For 10 crystals that contain iridium, r2SCAN calculations in the unnamed code yield the minimum optical phonon frequency, product of resistivity and mean free path and basal-plane Drude plasma energy shown in the table.

| crystal | structure | min. optical phonon at Γ (cm⁻¹) | resistivity × mean free path (×10⁻¹⁶ Ω m²) | basal-plane Drude plasma energy (eV) |
|---|---|---|---|---|
| AgIr2W | P4/mmm | 97 | 6.536 | 7.771 |
| CuIr2 | I4/mcm | 59 | 9.370 | 2.975 |
| TiAlIr | I4mm | 182 | 15.044 | 3.045 |
| TiIr3 | I4/mmm | 104 | 9.225 | 5.018 |
| Ta2CuIr | I4/mmm | 106 | 8.969 | 5.620 |
| CuIr | WC type | 104 | 6.486 | 6.867 |
| PtRhIr2 | P4mm | 91 | 4.916 | 8.249 |
| TiAgIrRu | P3m1 | -83 | 7.983 | 4.754 |
| Ta2IrW | P4/mmm | 110 | 10.771 | 5.213 |
| AlIr2W | P4/mmm | 114 | 13.776 | 5.867 |

TiAlIr tops the table in minimum optical phonon frequency with 182 cm⁻¹. TiAgIrRu sits at the bottom with -83 cm⁻¹. The product of resistivity and mean free path and the minimum optical phonon frequency mostly increase together across the table. The trend fails for CuIr2 against CuIr: CuIr2 leads in product of resistivity and mean free path (9.370 ×10⁻¹⁶ Ω m² against 6.486 ×10⁻¹⁶ Ω m²), but its minimum optical phonon frequency is lower (59 cm⁻¹ against 104 cm⁻¹). Read negative entries in this phonon table as imaginary frequencies. Where one appears, the structure does not hold as a stable form.